Computed Poisson's ratio and band gap for crystals that contain magnesium

The following table contains calculated Poisson's ratio and band gap for 7 crystals that contain magnesium. The calculations were done with PBEsol in GPAW.

| crystal | structure | Poisson's ratio | band gap (eV) |
|---|---|---|---|
| BaMgC2O6 | R-3m | 0.306 | 4.1 |
| MgSn3S4 | Pm-3m | 0.278 | 0.0 |
| CaMg2Bi2 | P-3m1 | 0.242 | 0.6 |
| Mg2Pt | antifluorite | 0.340 | 0.0 |
| MgZnSe2 | P3m1 | 0.345 | 1.6 |
| MgPbN2 | R-3m | 0.226 | 0.3 |
| Mg3Sn | Cu3Au type | 0.266 | 0.0 |

Within this set, the band gap and the Poisson's ratio vary without any evident connection.